# Elastic constant C12, Fermi velocity, density and elastic constant C11 across crystals that contain gallium

Calculated elastic constant C12, Fermi velocity, density and elastic constant C11 for 19 crystals that contain gallium. Method: PBEsol. Code: VASP.

\begin{tabular}{lrrrrr}
\hline
crystal & structure & C12 (GPa) & mean Fermi velocity (×10⁵ m/s) & density (g/cm³) & C11 (GPa) \\
\hline
AlGaCo2 & Heusler & 161.9 & 2.785 & 7.9 & 272 \\
NbGaNi2 & Heusler & 195.4 & 3.286 & 9.0 & 224 \\
Ga2FeAu & P4/mmm & 98.0 & 4.035 & 11.6 & 244 \\
ScGaNi2 & Heusler & 125.2 & 4.762 & 7.3 & 193 \\
YGaPb & half-Heusler & 44.0 & 5.266 & 7.6 & 59 \\
AlGaCo & half-Heusler & 97.3 & 5.691 & 5.9 & 191 \\
LiGa2Co & Heusler & 101.0 & 5.761 & 7.0 & 152 \\
Ga3Co & P4/mmm & 61.2 & 6.016 & 7.7 & 175 \\
AlGaNi2 & Heusler & 160.8 & 7.233 & 7.6 & 208 \\
Ga2CuIr & Heusler & 181.0 & 7.764 & 12.1 & 174 \\
LuGa3 & Cu3Au type & 49.1 & 7.902 & 9.0 & 137 \\
GaInAs2 & R-3m & 53.4 & 7.952 & 6.7 & 106 \\
LiGaAu & half-Heusler & 61.6 & 8.766 & 8.4 & 71 \\
LiGaAuPt & F-43m & 139.9 & 10.129 & 13.1 & 127 \\
Li2GaAu & F-43m & 61.8 & 10.317 & 8.1 & 86 \\
GaInPt & half-Heusler & 100.8 & 10.728 & 10.7 & 144 \\
LiGaInPt & F-43m & 97.6 & 10.839 & 10.2 & 122 \\
AlGaAu & half-Heusler & 93.5 & 11.432 & 8.9 & 129 \\
MgGa3 & Cu3Au type & 47.5 & 12.217 & 5.4 & 75 \\
\hline
\end{tabular}

As Fermi velocity goes up, elastic constant C11 mostly goes down. A few rows do not fit. GaInPt is an exception with respect to YGaPb. Its Fermi velocity is higher (10.728 ×10⁵ m/s against 5.266 ×10⁵ m/s), but its elastic constant C11 is higher (144 GPa against 59 GPa). Fermi velocity runs from 2.785 ×10⁵ m/s for AlGaCo2 up to 12.217 ×10⁵ m/s for MgGa3. The 3 crystals that contain platinum average 10.565 ×10⁵ m/s in Fermi velocity. The others average 6.949 ×10⁵ m/s.